Point defects in crystals that contain boron: calculated maximum atomic spin moment and maximum gap near the Fermi level

The maximum atomic spin moment and maximum gap near the Fermi level of 15 point defects in crystals that contain boron are listed in the table below. All values were calculated at the HSE06@PBE level with GPAW. All calculations were performed on geometries previously relaxed with r2SCAN.

| crystal | crystal structure | defect | max. spin moment of an atom (μB) | max. gap near the Fermi level (eV) |
|---|---|---|---|---|
| GaBO3 | R-3c | B vacancy, cell of 39 atoms | 0.52 | 3.2 |
| B3BiO6 | C2 | B vacancy (4-fold site), cell of 29 atoms | 0.46 | 2.4 |
| AlBO3 | R-3c | Si-doped, cell of 40 atoms | 0.32 | 5.0 |
| BPO4 | I-4 | P interstitial, cell of 31 atoms | 0.31 | 2.6 |
| InBO3 | R-3c | 4.17% N | 0.29 | 3.1 |
| SrSnB2O6 | R-3 | Bi-doped, cell of 40 atoms | 0.18 | 3.2 |
| Al3BAs2P2 | P3m1 | As vacancy (next to 1 Al and 3 B), cell of 31 atoms | 0.18 | 0.8 |
| Al5BN6 | R3 | Ge-doped, cell of 48 atoms | 0.17 | 3.3 |
| B2PN | R3m | P vacancy, cell of 51 atoms | 0.16 | 1.7 |
| BPS4 | I-4 | Ge-doped, cell of 30 atoms | 0.14 | 2.1 |
| RbNa2BO3 | Pmmn | Ge-doped, cell of 28 atoms | 0.13 | 1.8 |
| InBF4 | Pnma | F vacancy (site 1 of 3), cell of 23 atoms | 0.10 | 2.3 |
| RbBe2BO3F2 | R32 | F vacancy, cell of 35 atoms | 0.07 | 5.7 |
| AlGaB2N4 | Amm2 | N vacancy (next to 2 Al and 2 B), cell of 31 atoms | 0.06 | 2.0 |
| BN | – | N vacancy, sheet, cell of 31 atoms | 0.04 | 3.5 |

The maximum atomic spin moment does not vary in any systematic way with the maximum gap near the Fermi level for these crystals. The smallest maximum gap near the Fermi level is obtained for the As vacancy in Al3BAs2P2, with 0.8 eV, and the largest for the F vacancy in RbBe2BO3F2, with 5.7 eV.